### Crystals of space group P6_3/mmc and their computed Young's modulus, volume per atom, elastic constant C13 and elastic constant C33

Using GPAW 26.7.0 with PBEsol, the Young's modulus, volume per atom, elastic constant C13 and elastic constant C33 were calculated for 7 crystals of space group P6_3/mmc, and the table below presents them side by side.

| crystal | Young's modulus (GPa) | volume per atom (Å³) | C13 (GPa) | C33 (GPa) |
|---|---|---|---|---|
| Ta2Al3Rh | 273 | 15.14 | 127.3 | 334.59 |
| YGaO3 | 201 | 12.42 | 145.6 | 262.50 |
| LaLuO3 | 157 | 15.85 | 91.4 | 199.01 |
| Y | 65 | 30.77 | 19.7 | 88.80 |
| ScInSe3 | 40 | 26.11 | 29.1 | 117.74 |
| MgCl2 | 29 | 25.51 | 13.4 | 145.15 |
| Ca | 22 | 40.69 | 6.9 | 42.75 |

Ca stands out with a volume per atom of 40.69 Å³, the largest in the table, while the volume per atom of YGaO3, at 12.42 Å³, is the smallest. As a tendency, the crystals whose elastic constant C33 is higher show a smaller volume per atom, even if a few do not fit. Compare Ta2Al3Rh with YGaO3: Ta2Al3Rh has the higher elastic constant C33, 334.59 GPa against 262.50 GPa, while its volume per atom of 15.14 Å³ is larger than the 12.42 Å³ of YGaO3.